Calculated values of ionisation energy and electron affinity for 20 films with (11-20) faces follow. Method: PBE+D3. Program: SIESTA. Structures had been relaxed with PBEsol before these calculations.

| crystal | crystal structure | film | ionisation energy (eV) | electron affinity (eV) |
|---|---|---|---|---|
| SiPbC2(11-20) | R3m | 6.8 Å | 3.600 | 3.521 |
| AlGaInSb3(11-20) | P3m1 | 6.7 Å | 4.560 | 4.489 |
| MgGeN2(11-20) | P3m1 | 9.6 Å | 4.601 | 3.845 |
| Al4GaSb3P2(11-20) | R3m | 8.3 Å | 4.848 | 4.039 |
| AlBN2(11-20) | R3m | 8.5 Å | 4.968 | 2.608 |
| GaBSbAs(11-20) | R3m | 3.8 Å | 5.073 | 3.888 |
| InAlN2(11-20) | P3m1 | 9.9 Å | 5.151 | 4.010 |
| Cd5Te4S(11-20) | R3m | 6.8 Å | 5.234 | 3.505 |
| Al3AsP2(11-20) | P3m1 | 5.9 Å | 5.280 | 4.999 |
| GaIn3P4(11-20) | R3m | 4.1 Å | 5.297 | 3.433 |
| ZnGeN2(11-20) | R3m | 8.0 Å | 5.341 | 4.867 |
| Ga5AsP4(11-20) | R3m | 3.9 Å | 5.407 | 3.585 |
| MgZn2CdO4(11-20) | P3m1 | 8.3 Å | 5.539 | 4.088 |
| AlInCdO4(11-20) | R3m | 5.0 Å | 5.550 | 4.557 |
| ZnHgTeSe(11-20) | P3m1 | 4.3 Å | 5.636 | 3.273 |
| ZnCd3Se2S2(11-20) | R3m | 6.2 Å | 5.812 | 3.812 |
| Mg5SeS4(11-20) | R3m | 6.0 Å | 5.831 | 2.819 |
| ZnHgO2(11-20) | P3m1 | 8.3 Å | 5.888 | 4.834 |
| MgZn3HgS5(11-20) | R3m | 7.8 Å | 5.937 | 3.668 |
| AlGaO3(11-20) | R3c | 4.9 Å | 6.756 | 4.709 |

The electron affinity shows no clear dependence on the ionisation energy in these data. The ionisation energy ranges from 3.600 eV for SiPbC2(11-20) to 6.756 eV for AlGaO3(11-20).